Below are the density, mean nearest-neighbour distance and formation energy of 11 crystals that contain tellurium, all calculated with PBEsol in Quantum ESPRESSO.

```
crystal             density (g/cm³)  mean nearest-neighbour distance (Å)  formation energy (eV/atom)
MgAg2SnTe3S (Cc)              5.386                                2.576                       -0.31
CrTe (NiAs type)              6.929                                2.787                        0.06
Cd2Hg2Te3Se (P3m1)            6.818                                2.755                       -0.24
KGaTeO (Pmm2)                 4.160                                2.310                       -1.04
Cd5Te4Se (I4/mmm)             7.377                                2.895                       -0.28
Fe4TeSeS2 (P-6m2)             7.598                                2.327                       -0.13
In4TeSeS2 (Pm)                5.851                                2.603                       -0.42
Mg2TeSe (I-42d)               3.586                                2.632                       -1.01
Sn3Sb2Te6 (C2/m)              6.513                                3.042                       -0.16
Mg4TeSe3 (Cm)                 3.448                                2.592                       -1.10
CdHgTeSe (Pmm2)               6.846                                2.702                       -0.29
```

On the whole, the formation energy rises with the density in this table. Cd5Te4Se doesn't follow this. Its density is higher than that of Sn3Sb2Te6 (7.377 g/cm³ against 6.513 g/cm³), yet its formation energy, -0.28 eV/atom, is lower than the -0.16 eV/atom of Sn3Sb2Te6.

A mean formation energy of -0.81 eV/atom holds for the 3 crystals that contain magnesium, compared with -0.31 eV/atom for the others. Looking at formation energy, CrTe comes out highest at 0.06 eV/atom and Mg4TeSe3 lowest at -1.10 eV/atom.